**Band gap and volume per atom across crystals of three elements**

This brief covers 8 crystals of three elements. The band gap and volume per atom in the table come from my PW91 calculations in SIESTA. PW91 usually gives volumes slightly larger than measured, and so densities slightly too low.

```
crystal          band gap (eV)  volume per atom (Å³)
Ir4SiGe (P-6m2)           0.00                  14.4
ZrNbN2 (P-6m2)            0.00                  11.5
Zn8SeS7 (P3m1)            1.63                  20.4
GaInP2 (P-4m2)            0.72                  24.0
KTiO3 (P4mm)              0.00                  15.2
AlNiCu (P3m1)             0.00                  12.5
GaInN2 (P3m1)             0.17                  14.1
TlBiTe2 (R-3m)            0.46                  36.2
```

Where the band gap is larger, the volume per atom is usually larger too. Zn8SeS7 and TlBiTe2 do not fit the tendency. With 1.63 eV against 0.46 eV, Zn8SeS7 has the larger band gap, while its volume per atom of 20.4 Å³ is smaller than the 36.2 Å³ of TlBiTe2. A second exception: GaInN2 has the larger band gap (0.17 eV against 0.00 eV for KTiO3), yet its volume per atom is smaller (14.1 Å³ against 15.2 Å³).